For 8 point defects in crystals that contain niobium I calculated substitution energy, distance to the site's neighbours and change in volume per atom with SevenNet-0. The runs were done in SevenNet, and the results are in the table.

| crystal | crystal structure | defect | substitution energy (eV) | mean distance to neighbours (Å) | change in volume (%) |
|---|---|---|---|---|---|
| NbH2 | fluorite | F-doped, cell of 24 atoms | -2.119 | 2.124 | 1.560 |
| Hf2Ta3NbC6 | Pm | F-doped, cell of 24 atoms | -1.987 | 2.446 | 1.246 |
| Nb2C | CdI2 type | O-doped, cell of 27 atoms | -1.304 | 2.252 | -0.298 |
| Ta4NbN5 | P-6m2 | Zr-doped, cell of 40 atoms | -0.790 | 2.282 | 0.553 |
| NbNO | P2_1/c | F-doped, cell of 24 atoms | -0.481 | 2.224 | 0.411 |
| Nb4O5 | P4_2/nmc | F-doped, cell of 36 atoms | 0.049 | 2.362 | 0.771 |
| NbN | NiAs type | C-doped, cell of 36 atoms | 0.937 | 2.184 | 0.322 |
| TaNb3C4 | Pm-3m | V-doped, cell of 32 atoms | 0.947 | 2.230 | -0.983 |

Crystals with a higher substitution energy tend to have a smaller change in volume per atom, though not without exceptions. Compare F-doped Nb4O5 with O-doped Nb2C: substitution energy 0.049 eV against -1.304 eV, so F-doped Nb4O5 has the higher substitution energy. Its change in volume per atom, 0.771 %, is still larger than the -0.298 % of O-doped Nb2C. The highest substitution energy in the table belongs to V-doped TaNb3C4 (0.947 eV), the lowest to F-doped NbH2 (-2.119 eV). All defects are neutral. Energies refer to atoms exchanged with the pure elements.